Calculated formation energies for crystals of space group Fd-3m

We calculated the formation energies of 12 crystals of space group Fd-3m with PBEsol, using Quantum ESPRESSO 7.5. The results are summarized in the table. Mean atomic masses are derived from the formulas and are not outputs of the calculations.

| crystal | formation energy (eV/atom) | mean atomic mass (u) |
|---|---|---|
| Al3O4 | -2.62 | 20.7 |
| LiGaO2 | -2.06 | 27.2 |
| Mn3O4 | -1.60 | 32.7 |
| Co3O4 | -1.09 | 34.4 |
| Zn3O4 | -1.05 | 37.2 |
| TiS2 | -1.36 | 37.3 |
| TiNbC2 | -0.81 | 41.2 |
| Zr2CN | -1.50 | 52.1 |
| ZrNbN2 | -1.60 | 53.0 |
| CsAlS2 | -1.08 | 56.0 |
| Si3Sb4 | 0.34 | 81.6 |
| Tl2BrCl | -0.93 | 131.0 |

The formation energy is highest for Si3Sb4 and lowest for Al3O4, with values of 0.34 eV/atom and -2.62 eV/atom. Crystals with a higher mean atomic mass tend to have a higher formation energy as well. One exception is ZrNbN2. Its mean atomic mass of 53.0 u is higher than the 37.2 u of Zn3O4, but its formation energy, -1.60 eV/atom, is lower than that of Zn3O4, -1.05 eV/atom.